### Comparing effective electron mass, lattice parameter a and lattice parameter b across crystals of space group P2/m that contain nitrogen

The table lists 11 crystals of space group P2/m that contain nitrogen together with their effective electron mass, lattice parameter a and lattice parameter b. All values were calculated with PBEsol in Quantum ESPRESSO.

| crystal | electron mass (mₑ) | a (Å) | b (Å) |
|---|---|---|---|
| YAl5N6 | 0.42 | 5.172 | 2.98 |
| YSc2Al3N6 | 0.26 | 5.478 | 3.08 |
| ScGa2InN4 | 0.28 | 5.357 | 3.13 |
| Sc2AlInN4 | 0.49 | 5.346 | 3.15 |
| Sc5InN6 | 0.25 | 5.509 | 3.19 |
| YSc2GaN4 | 0.21 | 5.546 | 3.20 |
| YSc2InN4 | 0.27 | 5.620 | 3.27 |
| Li4LaNbN4 | 0.51 | 5.435 | 3.30 |
| Y3Sc2InN6 | 0.25 | 5.745 | 3.33 |
| Y2ScInN4 | 0.26 | 5.744 | 3.34 |
| Y6ScInN8 | 0.21 | 5.885 | 3.39 |

ScGa2InN4 has a lattice parameter a of 5.357 Å and Sc2AlInN4 one of 5.346 Å, so the two are nearly equal in this respect. Their effective electron mass tells a different story: 0.28 mₑ for ScGa2InN4, 0.49 mₑ for Sc2AlInN4. The lattice parameter a and the effective electron mass tend to move in opposite directions. A crystal with a larger lattice parameter a usually has a smaller effective electron mass. Not every pair fits. Compare YSc2InN4 (lattice parameter a 5.620 Å, effective electron mass 0.27 mₑ) with Sc5InN6 (lattice parameter a 5.509 Å, effective electron mass 0.25 mₑ). The lattice parameter a is larger for YSc2InN4, and yet the effective electron mass is larger. The 7 crystals that contain yttrium have a mean effective electron mass of 0.27 mₑ. For the rest, the mean is 0.38 mₑ.